Gap between filled and empty levels and maximum atomic spin moment for point defects in crystals that contain silicon

Calculations with LDA in VASP gave the gap between filled and empty levels and maximum atomic spin moment shown here. The table contains 9 point defects in crystals that contain silicon. These calculations start from structures relaxed with HSE06.

| crystal | crystal structure | defect | gap between filled and empty levels (eV) | max. spin moment of an atom (μB) |
|---|---|---|---|---|
| Si2N2O | Cmc2_1 | far pair of Nb dopants, cell of 40 atoms | 0.11 | 0.751 |
| MgSiO3 | Pnma | As-doped, cell of 40 atoms | 0.29 | 0.346 |
| SiO2 | C2/c | 8.33% Br | 0.57 | 0.262 |
| Si3N4 | P31c | Ag-doped, cell of 56 atoms | 0.17 | 0.225 |
| Bi2SiO5 | Cmc2_1 | Ga-doped, cell of 32 atoms | 0.13 | 0.178 |
| ZrSiO4 | I4_1/amd | B-doped, cell of 48 atoms | 0.12 | 0.172 |
| BeSiN2 | Pna2_1 | Se-doped, cell of 64 atoms | 0.55 | 0.141 |
| ScSiSe3 | – | Tl-doped, sheet, cell of 40 atoms | 0.17 | 0.102 |
| BaSi2 | Pnma | 3.12% Cl | 0.08 | 0.070 |

The gap between filled and empty levels varies without a clear pattern when the crystals are compared by maximum atomic spin moment.